Elastic constant C33 and minimum optical phonon frequency for a set of crystals of space group I4/mmm that contain ruthenium

The table lists 9 crystals of space group I4/mmm that contain ruthenium with their elastic constant C33 and minimum optical phonon frequency. All values were calculated with PET-OMat-S in UPET.

```
crystal	C33 (GPa)	min. optical phonon at Γ (cm⁻¹)
Nb8Ru	277.90	107.5
ThRu2Si2	238.66	103.5
ZrRu2Si2	283.64	100.1
Ni2RuSi6	196.13	95.4
Co4RuSi10	225.98	88.2
ThRu2Ge2	229.17	81.0
ThGa2Ru2	213.13	73.6
Ni3Ru2Si10	197.20	70.3
ThRu2Sn2	191.22	23.3
```

The table shows a trend. When the minimum optical phonon frequency is higher, the elastic constant C33 is mostly higher too. ThRu2Ge2 and Ni2RuSi6 are a counterexample. With 95.4 cm⁻¹ against 81.0 cm⁻¹, Ni2RuSi6 has the higher minimum optical phonon frequency. But its elastic constant C33 is lower: 196.13 GPa, against 229.17 GPa for ThRu2Ge2.